Films with (110) faces: electron affinity, band gap and ionisation energy

7 films with (110) faces, electron affinity, band gap and ionisation energy. All values calculated with RPBE in VASP 6.6.1. Geometry relaxation was done separately, with PBEsol.

| crystal | crystal structure | film | electron affinity (eV) | band gap (eV) | ionisation energy (eV) |
|---|---|---|---|---|---|
| BN(110) | zinc blende | 8.9 Å | 4.15 | 2.4 | 6.5 |
| ZrHfO4(110) | I4_1/a | 3.6 Å | 2.20 | 3.7 | 5.9 |
| InAs(110) | zinc blende | 8.6 Å | 3.87 | 0.9 | 4.8 |
| AlAs(110) | zinc blende | 6.0 Å | 4.98 | 0.3 | 5.3 |
| GaAs(110) | zinc blende | 6.0 Å | 4.63 | 0.3 | 4.9 |
| SnO2(110) | rutile | 10.1 Å | 6.22 | 0.9 | 7.1 |
| Cd3Te2S(110) | – | 14 Å, S at the surface | 4.23 | 1.0 | 5.2 |

The electron affinity of BN(110) (4.15 eV) is close to that of Cd3Te2S(110) (4.23 eV). Their band gaps differ clearly: 2.4 eV against 1.0 eV. Electron affinity and band gap tend to move in opposite directions: where electron affinity is larger, band gap is mostly smaller. SnO2(110) and GaAs(110) depart from this. The electron affinity of SnO2(110) is larger (6.22 eV against 4.63 eV), but its band gap is larger (0.9 eV against 0.3 eV). Of the crystals listed, 3 contain arsenic. Their mean band gap is 0.5 eV, against 2.0 eV for the others.